Here are the ionisation energy, minimum direct gap and electron affinity of 16 films with (11-20) faces, as obtained from PBEsol+D3 calculations with SIESTA. The crystal structures were relaxed with PBEsol beforehand, and these calculations use those geometries.

```
crystal             crystal structure                    film  ionisation energy (eV)  minimum direct gap (eV)  electron affinity (eV)
GaSb(11-20)                  wurtzite                  10.8 Å                   4.628                    1.104                    3.71
Mg3P2(11-20)                    P-3m1                  10.3 Å                   4.248                    0.841                    3.41
LaGaO3(11-20)                    R-3c                   5.5 Å                   5.923                    3.089                    2.94
AlGa2As2P(11-20)                 P3m1                   7.9 Å                   5.176                    1.424                    4.11
MgZnTe2(11-20)                    R3m                   8.8 Å                   5.521                    2.370                    3.15
Al3Ga2Sb4As(11-20)                R3m                   8.6 Å                   4.725                    1.127                    4.02
Al2O3(11-20)                     R-3c                   4.8 Å                   6.773                    2.915                    3.86
GaAlN2(11-20)                    P3m1                   9.4 Å                   5.820                    2.389                    3.43
B10As2P3N5(11-20)                   –  7 Å, As at the surface                   4.818                    0.802                    4.61
LiAlS2(11-20)                    P3m1                   9.4 Å                   5.837                    2.520                    3.65
ZnGeO3(11-20)                     R3c                   5.0 Å                   6.453                    1.293                    5.16
AlIn3P4(11-20)                   P3m1                  10.2 Å                   5.263                    1.684                    3.77
KBrO3(11-20)                        –  12 Å, O at the surface                   6.311                    3.885                    2.43
CsLuS2(11-20)                P6_3/mmc                   9.9 Å                   3.643                    1.966                    1.68
Mg3ZnS4(11-20)                   R-3m                   7.3 Å                   5.096                    1.748                    3.35
Ga5As3P2(11-20)                   R3m                   7.9 Å                   5.034                    1.569                    3.99
```

There is a tendency for the minimum direct gap to be larger where the ionisation energy is higher. Compare ZnGeO3(11-20) with MgZnTe2(11-20): at 6.453 eV against 5.521 eV, the ionisation energy of ZnGeO3(11-20) is higher, while its minimum direct gap of 1.293 eV is smaller than the 2.370 eV of MgZnTe2(11-20).